# Density and mean nearest-neighbour distance for a set of crystals that contain indium

For 8 crystals that contain indium, the density and mean nearest-neighbour distance were calculated with PBEsol, using VASP 6.6.1, and are collected in the table below.

| crystal | structure | density (g/cm³) | mean nearest-neighbour distance (Å) |
|---|---|---|---|
| In2CuAg9Sn4 | Cm | 9.5 | 2.856 |
| InAg | P4mm | 9.2 | 2.955 |
| MgNb6In | P-4m2 | 8.0 | 2.661 |
| InAu2As2P | P3m1 | 8.0 | 2.463 |
| In2BiSbSe4 | C2/m | 6.8 | 2.951 |
| Al2GaIn9N12 | P31m | 6.4 | 2.054 |
| InF3 | Pnma | 6.2 | 2.109 |
| GaIn3AsP3 | Amm2 | 4.9 | 2.463 |

The density ranges from 4.9 g/cm³ for GaIn3AsP3 to 9.5 g/cm³ for In2CuAg9Sn4. Crystals with a larger mean nearest-neighbour distance tend to have a higher density as well, though not without exception. The trend does not hold for GaIn3AsP3 and Al2GaIn9N12. Although GaIn3AsP3 has the larger mean nearest-neighbour distance, 2.463 Å compared with 2.054 Å, its density of 4.9 g/cm³ is lower than that of Al2GaIn9N12, 6.4 g/cm³. Compare InAg and In2BiSbSe4. With a mean nearest-neighbour distance of 2.955 Å and 2.951 Å, they are almost alike in this respect, yet the density is 9.2 g/cm³ for InAg and 6.8 g/cm³ for In2BiSbSe4.